Crystals that contain oxygen: calculated densities of states near the Fermi level

For 20 crystals that contain oxygen, the table reports densities of states near the Fermi level as obtained from calculations with LDA. These calculations were carried out in Quantum ESPRESSO. Before these calculations, all structures had been relaxed with PBE. The column of mean atomic masses is derived from the formulas, not from the calculations.

| crystal | structure | DOS within 0.2 eV of the Fermi level (states/eV per atom) | mean atomic mass (u) |
|---|---|---|---|
| CoCuGe2O6 | R3 | 0.76 | 36.4 |
| PtIrO4 | Cmmm | 0.70 | 75.2 |
| PdO2 | fluorite | 0.61 | 46.1 |
| Sr2ZnOsO6 | P4/mmm | 0.61 | 52.7 |
| CaOsO3 | I4/mcm | 0.57 | 55.7 |
| PdO2 | I4_1/amd | 0.57 | 46.1 |
| TaSO | Cmmm | 0.52 | 76.3 |
| BaSrMgReO6 | F-43m | 0.50 | 53.1 |
| TaNbO4 | Cmmm | 0.49 | 56.3 |
| LaFeO3 | cubic perovskite | 0.48 | 48.6 |
| Ba2CoMoO6 | Fm-3m | 0.46 | 52.6 |
| VZnSO2 | P4/mmm | 0.45 | 36.1 |
| Na2CoNiO4 | P-3m1 | 0.38 | 28.5 |
| HfNbPb2O6 | P4/mmm | 0.38 | 78.2 |
| Ba2TiMoO6 | Fm-3m | 0.35 | 51.4 |
| Cd2CuGeO4 | Cm | 0.31 | 53.1 |
| BaAl2SnO6 | P4/mmm | 0.29 | 40.6 |
| Ba2HfReO6 | P4/mmm | 0.26 | 73.5 |
| Sr2HfNbO6 | P4/mmm | 0.24 | 54.3 |
| Ba2ZrNbO6 | P4/mmm | 0.23 | 55.5 |

Knowing the density of states near the Fermi level of a crystal in this table says little about its mean atomic mass. A mean density of states near the Fermi level of 0.29 states/eV per atom is found for the 3 crystals that contain hafnium. The other crystals give a mean of 0.49 states/eV per atom. The density of states near the Fermi level ranges from 0.23 states/eV per atom for Ba2ZrNbO6 to 0.76 states/eV per atom for CoCuGe2O6.